In the table, 14 crystals that contain tin are given with their volumes per atom, which were obtained from PBEsol calculations in GPAW. Mean atomic masses are taken from the formulas and are not results of the calculations.

| crystal | volume per atom (Å³) | mean atomic mass (u) |
|---|---|---|
| Pt10Si2SnPb (Pmmm) | 15.984 | 167 |
| In2CuAu4Sn (Pmm2) | 19.371 | 150 |
| Rb2HgSnTe4 (I-42m) | 35.103 | 125 |
| Sn2Pb4TeSe2S3 (Cm) | 27.170 | 121 |
| CoPdSn2 (P-3m1) | 18.007 | 101 |
| TaGeSnC (Pmm2) | 19.207 | 96 |
| GeSnSe2 (Cmc2_1) | 24.385 | 87 |
| MnNi2Sn (Heusler) | 13.232 | 73 |
| ZrSnS4 (Cmmm) | 22.738 | 56 |
| ZnSnN2 (Pna2_1) | 13.334 | 53 |
| Zr2HfSnO8 (I-4) | 11.149 | 51 |
| HfAl2SnO6 (R3) | 10.669 | 45 |
| TiSnO3 (P4mm) | 12.921 | 43 |
| Si5Ge2SnC4 (Cm) | 14.236 | 38 |

A tendency can be seen for the volume per atom to be larger in crystals whose mean atomic mass is higher. Pt10Si2SnPb and GeSnSe2 go against this. Although the mean atomic mass of Pt10Si2SnPb (167 u) is higher than that of GeSnSe2 (87 u), a smaller volume per atom is obtained for Pt10Si2SnPb: 15.984 Å³ against 24.385 Å³.

These results do not indicate which of the crystals can be made. Some of them have so far existed only on paper.